## Computed lattice parameter a and lattice parameter b for crystals of space group P2/c that contain oxygen

For 14 crystals of space group P2/c that contain oxygen, we calculated the lattice parameter a and lattice parameter b with PET-OMAD-S, using UPET 0.3.1, and the results are collected in the table below. The mean atomic mass in the table is not a calculated result, but follows directly from the chemical formula.

| crystal | mean atomic mass (u) | a (Å) | b (Å) |
|---|---|---|---|
| SiGeO4 | 27.45 | 4.2105 | 5.1941 |
| NbAlO4 | 30.65 | 4.5430 | 5.4467 |
| GeSnO4 | 42.56 | 4.5679 | 5.5265 |
| NbGaO4 | 37.77 | 4.6135 | 5.5746 |
| ZnMoO4 | 37.55 | 4.6676 | 5.7325 |
| ZnWO4 | 52.20 | 4.6744 | 5.7174 |
| MgWO4 | 45.36 | 4.6971 | 5.6823 |
| ScTaO4 | 48.32 | 4.8003 | 5.6654 |
| ScNbO4 | 33.64 | 4.8159 | 5.6542 |
| TaInO4 | 59.96 | 4.8399 | 5.8041 |
| NbInO4 | 45.29 | 4.8547 | 5.7995 |
| LuTaO4 | 69.99 | 5.0068 | 5.7180 |
| LuNbO4 | 55.31 | 5.0364 | 5.5604 |
| YTaO4 | 55.64 | 5.0956 | 5.4324 |

Crystals with a larger lattice parameter a tend to have a higher mean atomic mass as well. An exception is ScNbO4: its lattice parameter a is larger than that of GeSnO4 (4.8159 Å against 4.5679 Å), yet its mean atomic mass is lower (33.64 u against 42.56 u).

Another case that runs against the trend involves NbInO4 and ZnWO4. Although the lattice parameter a of NbInO4 is larger (4.8547 Å versus 4.6744 Å), its mean atomic mass (45.29 u) is lower than that of ZnWO4 (52.20 u). The 4 crystals that contain tantalum have a mean lattice parameter a of 4.9356 Å, while the others average 4.6681 Å. The largest lattice parameter a in the table belongs to YTaO4 (5.0956 Å), and the smallest belongs to SiGeO4 (4.2105 Å). The lattice parameter a grows steadily along NbAlO4 4.5430 Å, NbGaO4 4.6135 Å, NbInO4 4.8547 Å, in which only one element changes, each time to the next member down its group.